**Table of density, mean nearest-neighbour distance and degree of spin polarisation near the Fermi level for crystals of three elements**

All values in the table below are results of calculations with RPBE in VASP. They give the density, mean nearest-neighbour distance and degree of spin polarisation near the Fermi level of 7 crystals of three elements.

| crystal | structure | density (g/cm³) | mean nearest-neighbour distance (Å) | degree of spin polarisation (%) |
|---|---|---|---|---|
| AlCu2Mo | F-43m | 7.303 | 2.64 | 10 |
| CoW2Si | F-43m | 13.326 | 2.64 | 63 |
| Cr2GaCo | Heusler | 7.338 | 2.58 | 62 |
| TaCrN2 | Pmm2 | 11.042 | 2.15 | 2 |
| Co3InN | Pm-3m | 8.678 | 2.10 | 46 |
| Mn3AlC | Pm-3m | 6.021 | 2.07 | 40 |
| FeMoB2 | Pmc2_1 | 7.586 | 2.01 | 37 |

The degree of spin polarisation near the Fermi level ranges from 2 % for TaCrN2 to 63 % for CoW2Si. No systematic dependence of the mean nearest-neighbour distance on the degree of spin polarisation near the Fermi level can be discerned among the crystals listed. The mean degree of spin polarisation near the Fermi level is 57 % over the 3 crystals that contain cobalt and 22 % over the remaining ones.

It is common for RPBE to overestimate volumes slightly, which leads to densities that are slightly too low.